## Calculated effective electron mass, effective hole mass, density and volume per atom for crystals of space group P4/mmm

Listed below are 6 crystals of space group P4/mmm together with their effective electron mass, effective hole mass, density and volume per atom. The values come from LDA calculations performed in VASP.

```json
[
  {"crystal": "Al5InN6", "electron mass (mₑ)": 0.4, "hole mass (mₑ)": 0.439, "density (g/cm³)": 5.144, "volume per atom (Å³)": 8.98},
  {"crystal": "LaScAl2O6", "electron mass (mₑ)": 0.7, "hole mass (mₑ)": 0.817, "density (g/cm³)": 5.636, "volume per atom (Å³)": 9.84},
  {"crystal": "ZrTi2Pb3O9", "electron mass (mₑ)": 0.7, "hole mass (mₑ)": 0.407, "density (g/cm³)": 8.414, "volume per atom (Å³)": 12.53},
  {"crystal": "Ba2TiSnO6", "electron mass (mₑ)": 0.4, "hole mass (mₑ)": 1.035, "density (g/cm³)": 6.835, "volume per atom (Å³)": 13.05},
  {"crystal": "InPb2SbO6", "electron mass (mₑ)": 0.3, "hole mass (mₑ)": 0.646, "density (g/cm³)": 9.245, "volume per atom (Å³)": 13.42},
  {"crystal": "Ba2ZrTiO6", "electron mass (mₑ)": 0.6, "hole mass (mₑ)": 1.202, "density (g/cm³)": 6.308, "volume per atom (Å³)": 13.42}
]
```

- The densities range from 5.144 g/cm³ for Al5InN6 to 9.245 g/cm³ for InPb2SbO6.
- The volumes per atom and densities broadly follow each other: where the volume per atom is larger, the density is mostly higher too.
- A case that does not fit is the comparison of Ba2ZrTiO6 (volume per atom 13.42 Å³, density 6.308 g/cm³) with ZrTi2Pb3O9 (volume per atom 12.53 Å³, density 8.414 g/cm³), where the larger volume per atom is accompanied by a lower density.
- For any crystal, the density follows from two quantities: the mean atomic mass, in u, and the volume per atom, in Å³. Their ratio, multiplied by 1.6605, is the density in g/cm³.